### Calculated Young's modulus, minimum direct gap and lattice parameter c for crystals of space group Pm

Here are 11 crystals of space group Pm with their Young's modulus, minimum direct gap and lattice parameter c. The values come from r2SCAN calculations run in VASP 6.6.1.

```
crystal      Young's modulus (GPa)  minimum direct gap (eV)  c (Å)
Al2In2BiAs3                  80.38                    0.314  8.544
Al2In2SbAs3                  84.98                    0.826  8.491
Al3GaAs2P2                  124.10                    1.787  7.883
AlInSbAs                     76.83                    0.437  7.517
In4AsP3                      84.21                    0.805  7.278
SiGe                        151.25                    0.540  6.773
Al4AsP3                     123.74                    2.142  6.748
Ga4AsP3                     135.37                    1.485  6.714
Si7Ge                       163.02                    0.600  6.661
Y3AlN4                      115.08                    2.213  6.613
AlIn3N4                     180.01                    0.742  5.973
```

As a rule, though with exceptions, the Young's modulus is lower where the lattice parameter c is larger. This does not hold for SiGe and Y3AlN4, though: the lattice parameter c of SiGe is larger (6.773 Å compared with 6.613 Å), yet its Young's modulus is higher than that of Y3AlN4 (151.25 GPa compared with 115.08 GPa).